### Defect formation energy and gap between filled and empty levels computed for point defects in crystals that contain sulfur

Values of defect formation energy and gap between filled and empty levels for 13 point defects in crystals that contain sulfur follow. They were calculated with r2SCAN+D3(BJ) in VASP.

| crystal | crystal structure | defect | defect formation energy (eV) | gap between filled and empty levels (eV) |
|---|---|---|---|---|
| Al4Se3S | Cm | S interstitial, cell of 33 atoms | −1.212 | 1.6 |
| Sb4Se3S3 | Pm | S vacancy (site 2 of 6), cell of 39 atoms | 1.734 | 1.0 |
| HfSnS4 | P-3m1 | S interstitial, cell of 25 atoms | 1.391 | 1.0 |
| Ga2SeS | R3m | S vacancy, cell of 27 atoms | 3.603 | 0.9 |
| In4Se3S | P3m1 | Se vacancy (site 3 of 3), cell of 31 atoms | 2.630 | 0.6 |
| ZrSeS | P3m1 | S-on-Se antisite (site 2 of 3), cell of 36 atoms | −0.425 | 0.6 |
| Zr2Hf3Se7S3 | P3m1 | Se-on-S antisite (site 3 of 3), cell of 45 atoms | 0.470 | 0.6 |
| Mo4Se7S | P3m1 | Se vacancy (site 6 of 7), cell of 35 atoms | 3.108 | 0.4 |
| HfSn3S8 | Cm | S vacancy (site 1 of 8), cell of 23 atoms | 2.092 | 0.0 |
| Mo2TeSe2S | P3m1 | S vacancy, cell of 23 atoms | 3.670 | 0.0 |
| Zr2TiSe4S2 | P3m1 | Se vacancy (site 2 of 4), cell of 35 atoms | 3.791 | 0.0 |
| Mo4Te3S5 | P3m1 | S vacancy (site 4 of 5), cell of 35 atoms | 3.664 | 0.0 |
| Al3Ga5Se4S4 | P3m1 | Ga-on-S antisite (site 2 of 4), cell of 48 atoms | 3.531 | 0.0 |

Of all entries, the Se vacancy in Zr2TiSe4S2 has the highest defect formation energy and the S interstitial in Al4Se3S the lowest defect formation energy, at 3.791 eV and −1.212 eV. Crystals with a higher defect formation energy mostly have a smaller gap between filled and empty levels. The trend does not hold for the S vacancy in Ga2SeS and the S vacancy in HfSn3S8. The S vacancy in Ga2SeS has the higher defect formation energy, 3.603 eV against 2.092 eV, but its gap between filled and empty levels is larger, 0.9 eV against 0.0 eV. For the 3 crystals that contain molybdenum, the defect formation energy averages 3.481 eV. The remaining crystals average 1.760 eV.

All defects are neutral. Their energies are for atoms exchanged with the pure elements.